### Comparing crystals of three elements by maximum zone-centre phonon frequency without LO shift, Fermi velocity and mean nearest-neighbour distance

What follows is a set of 8 crystals of three elements, with the maximum zone-centre phonon frequency without LO shift, Fermi velocity and mean nearest-neighbour distance of each worked out by calculation with PW91 in VASP.

```json
[
  {"crystal": "Ti2CuRu", "structure": "P4/mmm", "max. phonon at Γ, no LO shift (cm⁻¹)": 305.7, "mean Fermi velocity (×10⁵ m/s)": 2.60, "mean nearest-neighbour distance (Å)": 2.66},
  {"crystal": "Nb2CuRu", "structure": "P4/mmm", "max. phonon at Γ, no LO shift (cm⁻¹)": 205.9, "mean Fermi velocity (×10⁵ m/s)": 3.19, "mean nearest-neighbour distance (Å)": 2.75},
  {"crystal": "AlCu2Ru", "structure": "Heusler", "max. phonon at Γ, no LO shift (cm⁻¹)": 258.1, "mean Fermi velocity (×10⁵ m/s)": 3.76, "mean nearest-neighbour distance (Å)": 2.57},
  {"crystal": "Be2PtRu", "structure": "P4/mmm", "max. phonon at Γ, no LO shift (cm⁻¹)": 471.0, "mean Fermi velocity (×10⁵ m/s)": 4.78, "mean nearest-neighbour distance (Å)": 2.42},
  {"crystal": "Hf2CdAg", "structure": "P4mm", "max. phonon at Γ, no LO shift (cm⁻¹)": 154.3, "mean Fermi velocity (×10⁵ m/s)": 5.29, "mean nearest-neighbour distance (Å)": 2.99},
  {"crystal": "RbTl2Bi", "structure": "Heusler", "max. phonon at Γ, no LO shift (cm⁻¹)": 87.2, "mean Fermi velocity (×10⁵ m/s)": 5.64, "mean nearest-neighbour distance (Å)": 3.59},
  {"crystal": "Al2CuRu", "structure": "P4/mmm", "max. phonon at Γ, no LO shift (cm⁻¹)": 394.8, "mean Fermi velocity (×10⁵ m/s)": 6.46, "mean nearest-neighbour distance (Å)": 2.59},
  {"crystal": "AlCu2Pt", "structure": "Heusler", "max. phonon at Γ, no LO shift (cm⁻¹)": 238.4, "mean Fermi velocity (×10⁵ m/s)": 10.12, "mean nearest-neighbour distance (Å)": 2.60}
]
```

A larger mean nearest-neighbour distance tends to go with a lower maximum zone-centre phonon frequency without LO shift in this table. The trend is not without exceptions. The mean nearest-neighbour distance of Ti2CuRu is larger than that of AlCu2Ru, 2.66 Å compared with 2.57 Å, but the maximum zone-centre phonon frequency without LO shift of Ti2CuRu is higher: 305.7 cm⁻¹ against 258.1 cm⁻¹.

Among the 5 crystals that contain ruthenium, the mean maximum zone-centre phonon frequency without LO shift comes to 327.1 cm⁻¹, whereas the other crystals average 160.0 cm⁻¹. Of all the crystals here, Be2PtRu has the highest maximum zone-centre phonon frequency without LO shift, at 471.0 cm⁻¹, and RbTl2Bi the lowest maximum zone-centre phonon frequency without LO shift, at 87.2 cm⁻¹. Al2CuRu and AlCu2Pt have almost the same mean nearest-neighbour distance, 2.59 Å and 2.60 Å, yet their maximum zone-centre phonon frequency without LO shift differs clearly: 394.8 cm⁻¹ against 238.4 cm⁻¹.